This entry holds the Poisson's ratio, estimated Vickers hardness and mean nearest-neighbour distance of 12 crystals that contain germanium, as calculated with PET-OMat-S in UPET. The mean atomic mass is not a calculated result. It follows directly from the formula.

```
crystal    structure  Poisson's ratio  estimated Vickers hardness (GPa)  mean nearest-neighbour distance (Å)  mean atomic mass (u)
SiGe            P2_1             0.18                              7.18                               2.4318                    50
Si5GeC4         Imm2             0.19                             19.08                               1.9531                    26
Si3Ge7          Imm2             0.20                              7.31                               2.4234                    59
SiGe            P3m1             0.21                              7.97                               2.4059                    50
SiGe              Pm             0.21                              7.88                               2.4022                    50
Si3Ge2Sn          Cm             0.23                              6.46                               2.4348                    58
Si4GeSn3       P-43m             0.23                              5.67                               2.5296                    68
Si3Ge5Sn2         Cm             0.23                              5.87                               2.4730                    68
Si2GeSn5       I-42m             0.23                              4.29                               2.6858                    90
Si3GeSn4          Cm             0.24                              4.89                               2.5264                    79
Si3Ge3Sn2         Pm             0.24                              5.55                               2.4805                    67
Ge7Sn5            R3             0.24                              4.53                               2.5863                    92
```

On the whole, the mean nearest-neighbour distance falls as the estimated Vickers hardness rises: where the estimated Vickers hardness is higher, the mean nearest-neighbour distance is mostly smaller. The tendency does not hold for SiGe (P3m1) and SiGe (Pm). Although SiGe (P3m1) has the higher estimated Vickers hardness, 7.97 GPa compared with 7.88 GPa, its mean nearest-neighbour distance of 2.4059 Å is larger than the 2.4022 Å of SiGe (Pm). The 7 crystals that contain tin have a mean estimated Vickers hardness of 5.32 GPa, the others one of 9.88 GPa. The highest estimated Vickers hardness in the table belongs to Si5GeC4 (19.08 GPa), the lowest to Si2GeSn5 (4.29 GPa).